## Calculated change in volume per atom, maximum gap near the Fermi level and distance to the site's neighbours for point defects in crystals that contain selenium

We calculate the change in volume per atom, maximum gap near the Fermi level and distance to the site's neighbours of 15 point defects in crystals that contain selenium with rVV10 in the unnamed code and collect the values in the table below.

| crystal | crystal structure | defect | change in volume (%) | max. gap near the Fermi level (eV) | mean distance to neighbours (Å) |
|---|---|---|---|---|---|
| MoSe2 | P6_3/mmc | Zr-doped, cell of 24 atoms | 1.974 | 0.51 | 2.6602 |
| InSe | R3m | Pb-doped, cell of 28 atoms | 1.915 | 0.21 | 2.9908 |
| HfSe2 | CdI2 type | 11.1% In | 0.290 | 0.34 | 2.8030 |
| WMoSe2S2 | Pm | P-doped, cell of 24 atoms | -0.344 | 0.48 | 2.4428 |
| Bi3SbTe5Se | R3m | S-doped, cell of 40 atoms | -0.408 | 0.23 | 2.8370 |
| GeSe | Pnma | Si-doped, cell of 32 atoms | -0.423 | 0.84 | 2.5137 |
| WMoTe2Se2 | P3m1 | S-doped, cell of 36 atoms | -0.489 | 0.47 | 2.4558 |
| WTeSe | P6_3mc | Cl-doped, cell of 24 atoms | -0.584 | 0.58 | 2.5792 |
| WMoTeSe3 | Cm | As-doped, cell of 24 atoms | -0.594 | 0.52 | 2.5533 |
| Hf2SnSe3S3 | P3m1 | In-doped, cell of 36 atoms | -0.720 | 0.40 | 2.6606 |
| WMoSe4 | P-6m2 | Cl-doped, cell of 24 atoms | -0.810 | 0.56 | 2.5518 |
| W4Se7S | Pm | P-doped, cell of 24 atoms | -0.852 | 0.57 | 2.4293 |
| Mo4Te5Se3 | Cm | 5% As | -1.177 | 0.40 | 2.5753 |
| WMo3Te4Se4 | P3m1 | S-doped, cell of 36 atoms | -1.188 | 0.41 | 2.4402 |
| Ge2SeS | Pmn2_1 | N-doped, cell of 32 atoms | -1.282 | 0.96 | 1.9628 |

A larger maximum gap near the Fermi level tends to go with a smaller distance to the site's neighbours. Cl-doped WTeSe breaks the pattern relative to S-doped WMo3Te4Se4. Its maximum gap near the Fermi level is larger (0.58 eV against 0.41 eV), and still its distance to the site's neighbours is larger (2.5792 Å against 2.4402 Å).

We split the table: the 4 crystals that contain sulfur average 2.3739 Å in distance to the site's neighbours, the others 2.6328 Å. Pb-doped InSe has the largest distance to the site's neighbours in the table, 2.9908 Å, and N-doped Ge2SeS the smallest, 1.9628 Å.